Here are 17 crystals that contain tellurium with their density and formation energy. Every value was computed with r2SCAN+SOC, and the runs were done in the unnamed code.

| crystal | structure | density (g/cm³) | formation energy (eV/atom) |
|---|---|---|---|
| CdCu2SnTe4 | Aem2 | 5.917 | −0.2115 |
| YCuTe2 | I-42d | 5.103 | −0.8384 |
| Sn6Te5Se | C2/m | 6.293 | −0.2667 |
| ScGeBiTe4 | I-4m2 | 6.220 | −0.4542 |
| RbBiTe2 | P6_3/mmc | 5.787 | −0.6622 |
| InAuTe2 | R-3m | 8.844 | −0.1824 |
| Zn3In3As2PTe3 | Cm | 5.442 | −0.4638 |
| Cu2HgPbTe4 | I-42m | 6.989 | −0.1554 |
| MgZnTe2 | P-31m | 5.698 | −0.5777 |
| Cu2SnTe3 | Imm2 | 6.051 | −0.1676 |
| Zn6Te5Se | C2/m | 6.728 | −0.2656 |
| PtPbTeSe | P4/mmm | 10.237 | −0.0775 |
| LiInTe2 | R-3m | 5.688 | −0.6599 |
| Th4As3PTe4 | I-42m | 8.559 | −1.3518 |
| Li3VTe4 | P-43m | 3.394 | −0.7372 |
| Mg5ZnTe6 | P-31m | 5.082 | −0.8498 |
| PtGeTeSe | P4/mmm | 9.229 | −0.0645 |

There is a general tendency for a higher density to come with a higher formation energy, with some exceptions. An exception to this trend shows up with Zn3In3As2PTe3 and Th4As3PTe4. Although Zn3In3As2PTe3 has the higher formation energy of the two (−0.4638 eV/atom against −1.3518 eV/atom), its density is lower, at 5.442 g/cm³ against 8.559 g/cm³. Among these crystals, PtGeTeSe has the highest formation energy, at −0.0645 eV/atom, while Th4As3PTe4 has the lowest formation energy, at −1.3518 eV/atom. Keep in mind that these calculations say nothing about whether every crystal here can be made. Some are known only on paper.